Here we consider 7 sheets that contain tantalum and report their mean nearest-neighbour distance, layer spacing and density of states near the Fermi level, which were calculated at the r2SCAN+rVV10 level with VASP 6.6.1.

```json
[
  {"crystal": "TaS2", "form": "2 layers", "mean nearest-neighbour distance (Å)": 2.47, "layer spacing (Å)": 6.08, "DOS within 0.2 eV of the Fermi level (states/eV per atom)": 0.5},
  {"crystal": "TaW3S8", "form": "2 layers", "mean nearest-neighbour distance (Å)": 2.41, "layer spacing (Å)": 6.14, "DOS within 0.2 eV of the Fermi level (states/eV per atom)": 0.3},
  {"crystal": "TaMoS4", "form": "2 layers", "mean nearest-neighbour distance (Å)": 2.42, "layer spacing (Å)": 6.14, "DOS within 0.2 eV of the Fermi level (states/eV per atom)": 0.4},
  {"crystal": "TaWS4", "form": "2 layers", "mean nearest-neighbour distance (Å)": 2.43, "layer spacing (Å)": 6.16, "DOS within 0.2 eV of the Fermi level (states/eV per atom)": 0.2},
  {"crystal": "TaWSeS3", "form": "2 layers", "mean nearest-neighbour distance (Å)": 2.44, "layer spacing (Å)": 6.40, "DOS within 0.2 eV of the Fermi level (states/eV per atom)": 0.4},
  {"crystal": "TaSe2", "form": "turned 180°, Se over a hollow", "mean nearest-neighbour distance (Å)": 2.60, "layer spacing (Å)": 6.43, "DOS within 0.2 eV of the Fermi level (states/eV per atom)": 0.8},
  {"crystal": "HfTaTe4", "form": "2 layers", "mean nearest-neighbour distance (Å)": 2.82, "layer spacing (Å)": 6.84, "DOS within 0.2 eV of the Fermi level (states/eV per atom)": 0.5}
]
```

Crystals with a larger mean nearest-neighbour distance tend to have a higher density of states near the Fermi level as well. Among the departures from this tendency is TaWS4. Its mean nearest-neighbour distance of 2.43 Å exceeds the 2.41 Å of TaW3S8, whereas its density of states near the Fermi level (0.2 states/eV per atom) is lower than the 0.3 states/eV per atom found for TaW3S8. Averaged over the 3 crystals that contain tungsten, the density of states near the Fermi level is 0.3 states/eV per atom, while the remaining crystals average 0.6 states/eV per atom. Of all entries, TaSe2 shows the highest density of states near the Fermi level and TaWS4 the lowest.